For 12 crystals of space group Fm-3m that contain chlorine, we collect here the band gaps as obtained from G0W0@PBE calculations carried out in VASP 6.6.1. The geometries were taken from an earlier relaxation with PBEsol. The mean atomic mass listed in the table follows from the formula alone and was not computed.

| crystal | mean atomic mass (u) | band gap (eV) |
|---|---|---|
| Cs2NaInCl6 | 61.63 | 5.7 |
| Rb2LiInCl6 | 50.54 | 5.5 |
| Cs2TiCl6 | 58.49 | 5.0 |
| Rb2TiCl6 | 47.94 | 4.8 |
| Cs2PtCl6 | 74.84 | 4.4 |
| Tl2SnCl6 | 82.24 | 4.2 |
| Cs2TeCl6 | 67.35 | 4.2 |
| Rb2PtCl6 | 64.30 | 4.1 |
| K2PtCl6 | 54.00 | 4.0 |
| Na2PtCl6 | 50.42 | 3.8 |
| NaSr2ClO6 | 32.97 | 3.6 |
| Rb2PdCl6 | 54.45 | 3.4 |

The largest band gap in the table belongs to Cs2NaInCl6 (5.7 eV), and the smallest to Rb2PdCl6 (3.4 eV). For these crystals, the band gap and the mean atomic mass appear to vary independently of one another.

The mean band gap is 4.8 eV among the 4 crystals that contain caesium and 4.2 eV among the remaining ones. The series Na2PtCl6 3.8 eV, K2PtCl6 4.0 eV, Rb2PtCl6 4.1 eV, Cs2PtCl6 4.4 eV shows the band gap rising at every step as one element descends its group.